The minimum direct gap, ionisation energy and electron affinity of 12 films that contain selenium appear in the table that follows. They come from calculations with PBE+D4, carried out in VASP 6.6.1. All geometries were taken from earlier relaxations with PBEsol.

```json
[
  {"crystal": "Ga2Se3(0001)", "crystal structure": "P6_122", "film": "16.0 Å", "minimum direct gap (eV)": 0.98, "ionisation energy (eV)": 5.8, "electron affinity (eV)": 4.8},
  {"crystal": "ZnHgSe2(10-10)", "crystal structure": "P6_3mc", "film": "10.8 Å", "minimum direct gap (eV)": 0.56, "ionisation energy (eV)": 5.3, "electron affinity (eV)": 4.7},
  {"crystal": "CdSe(110)", "crystal structure": "zinc blende", "film": "12.9 Å", "minimum direct gap (eV)": 1.20, "ionisation energy (eV)": 5.7, "electron affinity (eV)": 4.5},
  {"crystal": "Hg2TeSe(010)", "crystal structure": "Pmc2_1", "film": "7.7 Å", "minimum direct gap (eV)": 0.44, "ionisation energy (eV)": 4.9, "electron affinity (eV)": 4.4},
  {"crystal": "Cd2SeS(11-20)", "crystal structure": "R3m", "film": "8.4 Å", "minimum direct gap (eV)": 1.59, "ionisation energy (eV)": 5.8, "electron affinity (eV)": 4.2},
  {"crystal": "BiSeCl(001)", "crystal structure": "Pnma", "film": "7.5 Å", "minimum direct gap (eV)": 1.92, "ionisation energy (eV)": 5.9, "electron affinity (eV)": 4.1},
  {"crystal": "BiSb3Te5Se(010)", "crystal structure": "Cm", "film": "8.5 Å", "minimum direct gap (eV)": 0.89, "ionisation energy (eV)": 4.8, "electron affinity (eV)": 4.0},
  {"crystal": "Mg5Zn10Te9Se6(100)", "crystal structure": "–", "film": "11 Å, Se at the surface", "minimum direct gap (eV)": 1.61, "ionisation energy (eV)": 5.4, "electron affinity (eV)": 3.8},
  {"crystal": "MgCdSeS(11-20)", "crystal structure": "R3m", "film": "4.2 Å", "minimum direct gap (eV)": 2.64, "ionisation energy (eV)": 6.2, "electron affinity (eV)": 3.6},
  {"crystal": "ZnSe(110)", "crystal structure": "zinc blende", "film": "4.0 Å", "minimum direct gap (eV)": 2.45, "ionisation energy (eV)": 5.7, "electron affinity (eV)": 3.3},
  {"crystal": "Bi2SeO2(101)", "crystal structure": "I4/mmm", "film": "11.1 Å", "minimum direct gap (eV)": 1.50, "ionisation energy (eV)": 4.5, "electron affinity (eV)": 3.2},
  {"crystal": "K3Ca3Se2C3O7F3(11-20)", "crystal structure": "–", "film": "8 Å, Se at the surface", "minimum direct gap (eV)": 2.80, "ionisation energy (eV)": 5.1, "electron affinity (eV)": 2.3}
]
```

At one end of the range of minimum direct gaps stands K3Ca3Se2C3O7F3(11-20), with 2.80 eV. At the other end is Hg2TeSe(010), with 0.44 eV. As a general tendency, where the minimum direct gap is larger, the electron affinity is smaller.

Compare Ga2Se3(0001) with Hg2TeSe(010): Ga2Se3(0001) has the larger minimum direct gap, 0.98 eV as against 0.44 eV, and yet its electron affinity (4.8 eV) is larger than that of Hg2TeSe(010) (4.4 eV). Averaged over the 3 crystals that contain tellurium, the minimum direct gap comes to 0.98 eV, compared with 1.74 eV for the rest.